For 13 crystals of space group P6/mmm, the volume per atom and density were computed with PBE in the unnamed plane-wave code. The table shows them. The mean atomic masses are taken from the formulas and were not calculated.

\begin{tabular}{lrrr}
\hline
crystal & volume per atom (Å³) & mean atomic mass (u) & density (g/cm³) \\
\hline
Os2Ge & 15.59 & 151.03 & 16.1 \\
AuOs3 & 22.41 & 191.91 & 14.2 \\
TlPt & 24.91 & 199.73 & 13.3 \\
Ta2NbO2 & 14.53 & 97.36 & 11.1 \\
RbRe2 & 30.39 & 152.63 & 8.3 \\
CrCd2 & 19.95 & 92.27 & 7.7 \\
InTe4 & 44.47 & 125.04 & 4.7 \\
ScSbTe3 & 39.82 & 109.90 & 4.6 \\
Rb2Sn & 42.97 & 96.55 & 3.7 \\
CaZn7 & 28.82 & 62.22 & 3.6 \\
ScInS3 & 29.08 & 51.19 & 2.9 \\
Cs2Mg & 67.09 & 96.71 & 2.4 \\
Si5O & 20.03 & 26.07 & 2.2 \\
\hline
\end{tabular}

The density is highest for Os2Ge (16.1 g/cm³) and lowest for Si5O (2.2 g/cm³). As a tendency, a higher density goes with a higher mean atomic mass.

An exception is Os2Ge: its density is higher than that of TlPt (16.1 g/cm³ against 13.3 g/cm³), yet its mean atomic mass is lower (151.03 u against 199.73 u). The volume per atom is 24.91 Å³ for TlPt and 15.59 Å³ for Os2Ge. That difference explains why TlPt is the less dense crystal despite its heavier atoms, since density is mean atomic mass divided by volume per atom. The same kind of exception occurs for Ta2NbO2 and InTe4. Although Ta2NbO2 has the higher density of the two (11.1 g/cm³ against 4.7 g/cm³), its mean atomic mass is lower: 97.36 u against 125.04 u. Although its atoms are heavier, InTe4 is less dense than Ta2NbO2, because its volume per atom is larger: 44.47 Å³ against 14.53 Å³. Density is mean atomic mass over volume per atom, so the extra room outweighs the extra mass.